With PBE in GPAW 26.7.0, the band gap and effective hole mass were calculated for 7 crystals of space group C2. The table collects the results. For the crystal structures, a prior relaxation with PBEsol was used. Of the listed quantities, only the mean atomic mass is not a calculated result, since the formula fixes it. With PBE, calculated band gaps usually come out smaller than measured values.

| crystal | band gap (eV) | hole mass (mₑ) | mean atomic mass (u) |
|---|---|---|---|
| Sn3CO8 | 1.0 | 3.1 | 41.3 |
| Ge3CO8 | 3.5 | 3.0 | 29.8 |
| Si3CO8 | 6.0 | 2.2 | 18.7 |
| ScInCu2W4O16 | 0.8 | 2.0 | 53.3 |
| LuSc5Ta2O14 | 3.4 | 1.8 | 44.8 |
| Al3GaAg4Te4Se4 | 0.8 | 0.3 | 88.0 |
| AlGa3Ag4Te4Se4 | 0.5 | 0.2 | 93.4 |

Of all entries, Sn3CO8 has the largest effective hole mass (3.1 mₑ) and AlGa3Ag4Te4Se4 the smallest (0.2 mₑ). As a tendency, mean atomic mass drops as effective hole mass grows. Entries with a larger effective hole mass generally show a lower mean atomic mass. Against this tendency, Sn3CO8 has a larger effective hole mass than Si3CO8 (3.1 mₑ against 2.2 mₑ) but a higher mean atomic mass (41.3 u against 18.7 u). In the series Si3CO8 2.2 mₑ, Ge3CO8 3.0 mₑ, Sn3CO8 3.1 mₑ, only one element changes, moving down its group, and the effective hole mass rises step by step.